## Values of maximum shift of a host atom, defect formation energy and outward shift of the neighbours for point defects in crystals that contain gallium

We calculated the maximum shift of a host atom, defect formation energy and outward shift of the neighbours of 15 point defects in crystals that contain gallium with PET-OMAD-S, using UPET, and collected the results in this table.

| crystal | crystal structure | defect | max. shift of a host atom (Å) | defect formation energy (eV) | mean outward shift of neighbours (Å) |
|---|---|---|---|---|---|
| GaIn2Sb3 | P3m1 | In vacancy (site 2 of 2), cell of 23 atoms | 0.512 | 2.15 | -0.5 |
| Ga4B2SbP5 | P3m1 | Ga vacancy (site 1 of 4), cell of 35 atoms | 0.372 | 2.31 | -0.4 |
| GaInTe2 | P4/mmm | Ga-on-Te antisite (next to 4 Ga and 2 In), cell of 32 atoms | 0.597 | 0.99 | -0.3 |
| Ga3Sb2As | P3m1 | As vacancy, cell of 23 atoms | 0.990 | 2.49 | -0.2 |
| AlGa7Au4 | Amm2 | Au vacancy (next to 2 Al and 6 Ga), cell of 23 atoms | 0.314 | 1.64 | -0.2 |
| GaIn | CsCl type | Ga vacancy, cell of 31 atoms | 0.094 | 0.11 | -0.1 |
| Ta4GaSe8 | F-43m | Se vacancy (3-fold site), cell of 25 atoms | 0.109 | 3.50 | -0.1 |
| BaZnGaPt | R3m | Ga vacancy, cell of 31 atoms | 0.228 | 1.63 | -0.1 |
| Ga3InAsP3 | P3m1 | P-on-As antisite, cell of 32 atoms | 0.075 | -0.15 | -0.1 |
| ScTaGa2Pt2 | Pmc2_1 | Ga-on-Sc antisite, cell of 24 atoms | 0.316 | 2.43 | 0.0 |
| AlGaInP3 | P3m1 | Ga-on-Al antisite, cell of 24 atoms | 0.004 | 0.36 | 0.0 |
| AlGa4As5 | I-4 | Al-on-Ga antisite, cell of 30 atoms | 0.004 | -0.23 | 0.0 |
| Al3GaSb2P2 | P-4m2 | Al-on-Ga antisite, cell of 32 atoms | 0.016 | 0.02 | 0.0 |
| AlGa2Sb2As | Imm2 | As-on-Ga antisite (next to 4 Sb), cell of 30 atoms | 0.084 | 1.24 | 0.1 |
| SrAl2Ga2 | Imm2 | Sr-on-Al antisite (5-fold site), cell of 25 atoms | 0.583 | 2.03 | 0.4 |

Crystals with a larger maximum shift of a host atom tend to have a higher defect formation energy as well. Not every pair fits. The maximum shift of a host atom of the Ga-on-Te antisite in GaInTe2 is larger than that of the Se vacancy in Ta4GaSe8 (0.597 Å against 0.109 Å), and still the defect formation energy of the Ga-on-Te antisite in GaInTe2 is lower (0.99 eV against 3.50 eV). These are neutral defects, with energies given for exchange of atoms with the pure elements.